Crystals that contain chlorine: calculated mean nearest-neighbour distance, formation energy, band gap and density

For 6 crystals that contain chlorine, the table lists the mean nearest-neighbour distance, formation energy, band gap and density as computed with PBEsol. I ran all calculations in VASP 6.6.1.

| crystal | mean nearest-neighbour distance (Å) | formation energy (eV/atom) | band gap (eV) | density (g/cm³) |
|---|---|---|---|---|
| Cr2SbCl (R-3m) | 2.7136 | 0.2032 | 0.000 | 5.39 |
| Cd2Ge2N3Cl3 (R3) | 2.1264 | -0.2540 | 1.085 | 5.22 |
| Cs2GaAgCl6 (P4/mmm) | 2.6578 | -1.3723 | 0.000 | 4.11 |
| KNaCl2 (Cmcm) | 2.8135 | -1.7507 | 3.428 | 1.98 |
| Cs2YCuCl6 (Fm-3m) | 2.7452 | -1.8702 | 2.559 | 3.88 |
| LaScBr4Cl2 (Pm) | 2.7814 | -2.0423 | 2.283 | 4.12 |

The density ranges from 1.98 g/cm³ for KNaCl2 to 5.39 g/cm³ for Cr2SbCl. Crystals with a higher density tend to have a smaller band gap. An exception: Cd2Ge2N3Cl3 has a higher density than Cs2GaAgCl6 (5.22 g/cm³ against 4.11 g/cm³), yet its band gap of 1.085 eV is larger than the 0.000 eV of Cs2GaAgCl6.

As is usual for PBEsol, the band gaps reported here are likely smaller than the measured values.